**Outward shift of the neighbours and defect formation energy for a set of point defects in crystals that contain phosphorus**

The table covers 11 point defects in crystals that contain phosphorus. Their outward shift of the neighbours and defect formation energy were not measured but calculated, using PET-OMat-S+D3(BJ) as implemented in UPET 0.3.1.

```
crystal	crystal structure	defect	mean outward shift of neighbours (Å)	defect formation energy (eV)
AlIn3P4	Pmm2	Al vacancy, cell of 31 atoms	-0.290	4.83
AlBPN	R3m	N vacancy, cell of 27 atoms	-0.019	4.67
Sr3GaP3	Cmce	Sr vacancy (8-fold site), cell of 27 atoms	0.000	4.34
TaNbP2	Imm2	Ta vacancy, cell of 35 atoms	-0.053	4.20
Al5AsP4	I-4	Al-on-As antisite, cell of 40 atoms	0.132	3.90
AlGa3As3P	Pm	Al vacancy, cell of 31 atoms	-0.289	3.65
Nb2AsP	Cm	P-on-Nb antisite (site 1 of 4), cell of 24 atoms	-0.019	3.24
AlGa2P2N	Imm2	N vacancy, cell of 29 atoms	0.077	2.57
AlGa2AsP2	P3m1	As-on-Ga antisite (next to 3 As and 1 P), cell of 24 atoms	0.113	2.08
In2AsP	R3m	As vacancy, cell of 27 atoms	-0.251	1.98
Ga2AsP	P-4m2	P-on-As antisite, cell of 32 atoms	-0.068	-0.23
```

Knowing the defect formation energy of a crystal here gave no clear indication of its outward shift of the neighbours. Of all entries, the Al vacancy in AlIn3P4 had the highest defect formation energy, at 4.83 eV, and the P-on-As antisite in Ga2AsP the lowest, at −0.23 eV. The 6 crystals that contain arsenic had a mean defect formation energy of 2.44 eV, the others one of 4.12 eV.

Only neutral defects were considered, and each energy assumes that atoms were exchanged with the pure elements.